Here 9 crystals of space group P4/nmm are set side by side by their formation energy and density of states near the Fermi level. Every value was computed with LDA using GPAW 26.7.0.

| crystal | formation energy (eV/atom) | DOS within 0.2 eV of the Fermi level (states/eV per atom) |
|---|---|---|
| TaRuN | −0.826 | 0.71 |
| VRuN | −0.839 | 0.75 |
| LiZrSiP | −0.959 | 0.18 |
| YTiSn | −0.606 | 1.10 |
| SrNiSnH | −0.519 | 0.35 |
| LaPd2Sb2 | −0.914 | 0.36 |
| TaWN | −1.008 | 0.24 |
| NaAlSi | −0.110 | 0.15 |
| TaMoN | −1.059 | 0.25 |

Of all the crystals listed, NaAlSi has the highest formation energy, namely −0.110 eV/atom, and TaMoN the lowest, namely −1.059 eV/atom. Comparing the formation energy with the density of states near the Fermi level reveals no obvious pattern among these crystals.